# Results on minimum direct gaps for crystals that contain titanium

So far, 12 crystals that contain titanium have been calculated with G0W0@LDA in ABINIT 10.8.3, and their minimum direct gaps are listed in the table. These results rest on structures relaxed earlier with PBE. Only the mean atomic mass does not come from the calculations, since it follows directly from the formula.

```
crystal         structure  mean atomic mass (u)  minimum direct gap (eV)
CaTiO3   cubic perovskite                    27                     3.88
CaTiO3               P4mm                    27                     4.93
BaTiO3               Amm2                    47                     4.64
SrTiO3   cubic perovskite                    37                     3.67
PbTiO3   cubic perovskite                    61                     2.82
ZrTiO4              P-4m2                    34                     3.92
SrTiO3               P4mm                    37                     3.99
SrTiO3               Amm2                    37                     4.19
BaTiO3               P4mm                    47                     3.97
TiO2             P4_2/nmc                    27                     3.96
HfTiO4              P-4m2                    48                     3.99
TiSiC2              P-4m2                    25                     0.98
```

The largest minimum direct gap in the table belongs to CaTiO3 (P4mm), at 4.93 eV, and the smallest to TiSiC2, at 0.98 eV. In this table, minimum direct gap and mean atomic mass show no clear relation to each other.